## Electron affinity, band gap and ionisation energy for a set of films with (11-20) faces that contain antimony

Below are the electron affinity, band gap and ionisation energy of 18 films with (11-20) faces that contain antimony. All values come from HSE06 calculations run in VASP. All calculations start from structures relaxed with PBE.

```
crystal             crystal structure                    film  electron affinity (eV)  band gap (eV)  ionisation energy (eV)
AlInSbAs(11-20)                   R3m                   4.4 Å                    3.45            2.1                     5.6
Ga2InSbAs2(11-20)                P3m1                   4.3 Å                    3.52            1.9                     5.5
AlGaSbP(11-20)                   P3m1                   8.3 Å                    3.61            1.9                     5.5
GaIn2SbAs2(11-20)                P3m1                   4.4 Å                    3.48            1.9                     5.4
GaAlSb2(11-20)                    R3m                   4.4 Å                    3.58            1.8                     5.4
Al4Sb2AsP(11-20)                  R3m                  10.5 Å                    4.25            1.2                     5.4
In3SbP2(11-20)                   P3m1                   6.6 Å                    4.25            1.1                     5.4
Al2Ga2SbAs3(11-20)                R3m                  10.4 Å                    4.05            1.3                     5.4
In4SbAsP2(11-20)                    –  9 Å, As at the surface                    3.94            1.4                     5.3
AlGa2SbAs2(11-20)                P3m1                   8.4 Å                    3.77            1.6                     5.3
Ga2SbAs(11-20)                   P3m1                   8.5 Å                    3.63            1.7                     5.3
GaInSbAs(11-20)                  P3m1                   8.7 Å                    3.72            1.5                     5.3
Ga3SbAs2(11-20)                  P3m1                   8.4 Å                    3.72            1.5                     5.2
GaIn2Sb2As(11-20)                P3m1                   9.0 Å                    3.75            1.4                     5.1
In2SbAs(11-20)                    R3m                   9.1 Å                    3.87            1.2                     5.1
In6BiSb3As2(11-20)                  –  7 Å, As at the surface                    4.21            0.8                     5.0
GaInSb2(11-20)                    R3m                   9.1 Å                    3.74            1.2                     4.9
In2BiSb(11-20)                    R3m                   4.8 Å                    3.52            1.4                     4.9
```

Of all the crystals listed, AlInSbAs(11-20) has the largest band gap at 2.1 eV, while In6BiSb3As2(11-20) has the smallest at 0.8 eV. There is a tendency for a larger electron affinity to come with a smaller band gap, with some exceptions. For In4SbAsP2(11-20) against GaInSb2(11-20) it works the other way: the larger electron affinity belongs to In4SbAsP2(11-20) (3.94 eV against 3.74 eV), but the band gap of In4SbAsP2(11-20) is larger (1.4 eV against 1.2 eV).